We calculated the maximum shift of a host atom and defect formation energy of 10 nitrogen interstitials with MACE-MPA-0 in MACE, and the table collects the results.

| crystal | crystal structure | defect | max. shift of a host atom (Å) | defect formation energy (eV) |
|---|---|---|---|---|
| TaNbN2 | Imm2 | N interstitial, cell of 33 atoms | 0.6 | 3.3 |
| TiN | I4/mmm | N interstitial, −4.5% biaxial strain in the (001) plane, cell of 33 atoms | 0.6 | 5.1 |
| ScN | rock salt | N interstitial, cell of 33 atoms | 0.6 | 7.8 |
| TaWN2 | P-6m2 | N interstitial, cell of 37 atoms | 0.6 | 2.9 |
| Zr3HfCN3 | R3m | N interstitial, cell of 33 atoms | 0.4 | 2.2 |
| W2B | I4/mcm | N interstitial, cell of 25 atoms | 0.3 | 1.7 |
| Si5GeN8 | Pm | N interstitial, cell of 29 atoms | 0.2 | 4.6 |
| Cu | fcc | N interstitial, cell of 28 atoms | 0.1 | 2.0 |
| Ti7TaC4 | R3m | N interstitial, cell of 25 atoms | 0.1 | -3.8 |
| Ti | fcc | N interstitial, cell of 28 atoms | 0.0 | -4.1 |

Of all entries, the N interstitial in ScN has the highest defect formation energy (7.8 eV) and the N interstitial in Ti has the lowest (-4.1 eV). Comparing any two crystals, the one with the higher defect formation energy usually has the larger maximum shift of a host atom too. The tendency does not hold for the N interstitial in Si5GeN8 and the N interstitial in TaWN2. Although the N interstitial in Si5GeN8 has the higher defect formation energy, 4.6 eV compared with 2.9 eV, its maximum shift of a host atom of 0.2 Å is smaller than the 0.6 Å of the N interstitial in TaWN2. Of the crystals listed, 6 contain nitrogen. Their mean defect formation energy is 4.3 eV, compared with -1.0 eV for the others.

All defects here carry no charge. Their energies assume that atoms are exchanged with the pure elements.